The values in the following table are the band gap, density and volume per atom of 9 crystals of space group Imm2 that contain arsenic. I obtained them from r2SCAN calculations carried out in the unnamed plane-wave code. I did not calculate the mean atomic mass: it follows from the formula alone.

```
crystal,band gap (eV),mean atomic mass (u),density (g/cm³),volume per atom (Å³)
In2BSb2As,0.00,93.15,5.80,26.65
Al2In2Sb3As,0.00,90.48,6.00,25.03
AlGa6InSb6As2,0.00,90.03,5.30,28.21
In3As2P,0.37,87.55,5.28,27.54
Al2Ga3Sb4As,0.67,82.51,4.93,27.77
AlIn2As3,0.81,80.23,5.04,26.43
Ga3As2P,1.38,65.00,4.93,21.87
AlGa2AsN2,0.00,44.89,5.23,14.25
Al3As2P,1.79,43.63,3.28,22.07
```

In the series Al3As2P 1.79 eV, Ga3As2P 1.38 eV, In3As2P 0.37 eV a single element is replaced by the next one down its group each time, and each replacement lowers the band gap. Where one crystal has a larger band gap than another, its density is usually lower. In3As2P has a larger band gap than AlGa2AsN2 (0.37 eV against 0.00 eV), yet its density is higher: 5.28 g/cm³ against 5.23 g/cm³. A mean band gap of 1.18 eV for the 3 crystals that contain phosphorus stands against a mean of 0.25 eV for all others.

Whether all of these crystals can actually be made is not something such calculations reveal, and some exist only on paper.